Computed mean nearest-neighbour distance and formation energy for crystals that contain hafnium

Table 1 lists the mean nearest-neighbour distance and formation energy of 13 crystals that contain hafnium, calculated at the SevenNet-0+D3(BJ) level with SevenNet.

<table>
<tr><th>crystal</th><th>mean nearest-neighbour distance (Å)</th><th>formation energy (eV/atom)</th></tr>
<tr><td>HfO2 (P4_2/nmc)</td><td>2.066</td><td>-3.6130</td></tr>
<tr><td>SrHfO3 (I4/mcm)</td><td>2.184</td><td>-3.5208</td></tr>
<tr><td>ZrHfO4 (C2/m)</td><td>2.010</td><td>-3.4588</td></tr>
<tr><td>KLaHf2O6 (Amm2)</td><td>2.193</td><td>-3.4162</td></tr>
<tr><td>BaSrZrHfO6 (P4_2/mmc)</td><td>2.250</td><td>-3.4160</td></tr>
<tr><td>Ba2HfTiO6 (P4/mmm)</td><td>2.187</td><td>-3.3578</td></tr>
<tr><td>ZrHfTi2O8 (I-4m2)</td><td>1.860</td><td>-3.2124</td></tr>
<tr><td>ZrHfSi2O8 (I-4)</td><td>1.741</td><td>-3.1977</td></tr>
<tr><td>CaHf2PbO6 (P4/mmm)</td><td>2.221</td><td>-3.0054</td></tr>
<tr><td>HfSiO4 (I-4m2)</td><td>1.839</td><td>-2.9755</td></tr>
<tr><td>HfSnO4 (Cm)</td><td>1.996</td><td>-2.6194</td></tr>
<tr><td>HfTiCl8 (P-1)</td><td>2.325</td><td>-1.8713</td></tr>
<tr><td>HfS2 (CdI2 type)</td><td>2.536</td><td>-1.6927</td></tr>
</table>

- Of all entries, HfS2 has the highest formation energy (-1.6927 eV/atom) and HfO2 the lowest (-3.6130 eV/atom).
- For these crystals, knowing the mean nearest-neighbour distance gives little indication of the formation energy.
- Although their mean nearest-neighbour distances are almost equal, 2.010 Å for ZrHfO4 and 1.996 Å for HfSnO4, the formation energies differ markedly: -3.4588 eV/atom against -2.6194 eV/atom.